Young's modulus and maximum zone-centre phonon frequency without LO shift of crystals of four elements

The table below lists 13 crystals of four elements with their Young's modulus and maximum zone-centre phonon frequency without LO shift. All values were calculated with PBEsol in VASP.

```
crystal,structure,Young's modulus (GPa),"max. phonon at Γ, no LO shift (cm⁻¹)"
AlGa2InSb4,Pm,69.46,308
Sr2ZrHfN4,C2/m,290.65,595
MgAlHC,P4/mmm,202.80,899
Al7Sb2As4P,R3m,91.67,426
Sr2TiPbO6,P4/mmm,206.72,769
MgCd4Se4S,Imm2,42.56,328
CsKMgTe2,P-4m2,18.29,226
YAl2GaN4,C2/m,309.56,702
Na2NbVO6,Fm-3m,249.53,917
Mg4GeSnO8,P2/m,224.64,694
LiLaCdSb2,Pmmm,68.96,355
YInCd2O5,P6_3/mmc,93.17,556
Al4InAs2P3,Imm2,101.68,438
```

- Looking at the maximum zone-centre phonon frequency without LO shift column, the values range from 226 cm⁻¹ for CsKMgTe2 up to 917 cm⁻¹ for Na2NbVO6.
- Crystals with a higher maximum zone-centre phonon frequency without LO shift mostly have a higher Young's modulus as well.
- MgAlHC and Sr2ZrHfN4 go against this tendency. With a maximum zone-centre phonon frequency without LO shift of 899 cm⁻¹, MgAlHC is above Sr2ZrHfN4 (595 cm⁻¹), while the Young's modulus of MgAlHC, 202.80 GPa, is lower than that of Sr2ZrHfN4, 290.65 GPa.

These calculations say nothing about whether every crystal here can be made, and some are known only on paper.